For 8 crystals of space group P-6, the formation energy and density of states near the Fermi level given here were calculated with PBEsol, using CP2K. The mean atomic mass is not a result of the calculations but follows directly from the formula.

```
crystal,formation energy (eV/atom),mean atomic mass (u),DOS within 0.2 eV of the Fermi level (states/eV per atom)
Co3Pd3Si2Ge,-0.4043,69.4,0.9
Pd3Ir3Si2Ge,-0.4174,113.9,0.7
Ti3Co3SiGe2,-0.6512,54.9,0.8
Pd3Pt3Si2Ge,-0.6539,114.8,0.2
Hf3Co3SiGe2,-0.6854,98.4,0.6
Zr3Co3SiGe2,-0.6956,69.3,0.7
Ta2MoN3,-1.0887,83.3,0.4
NbV2N3,-1.2313,39.5,0.3
```

Among these crystals, Co3Pd3Si2Ge has the highest formation energy, at −0.4043 eV/atom, and NbV2N3 the lowest, at −1.2313 eV/atom. As a rule, though with some exceptions, the crystals with the higher densities of states near the Fermi level also have the higher formation energies. Zr3Co3SiGe2 goes against this trend. Its density of states near the Fermi level is higher than that of Pd3Pt3Si2Ge, 0.7 states/eV per atom against 0.2 states/eV per atom. Yet its formation energy is lower, −0.6956 eV/atom against −0.6539 eV/atom. Moving one element down its group gives the series Ti3Co3SiGe2 −0.6512 eV/atom, Zr3Co3SiGe2 −0.6956 eV/atom, Hf3Co3SiGe2 −0.6854 eV/atom, and along it the formation energy changes direction. The 3 crystals that contain palladium have a mean formation energy of −0.4919 eV/atom, and the others one of −0.8704 eV/atom.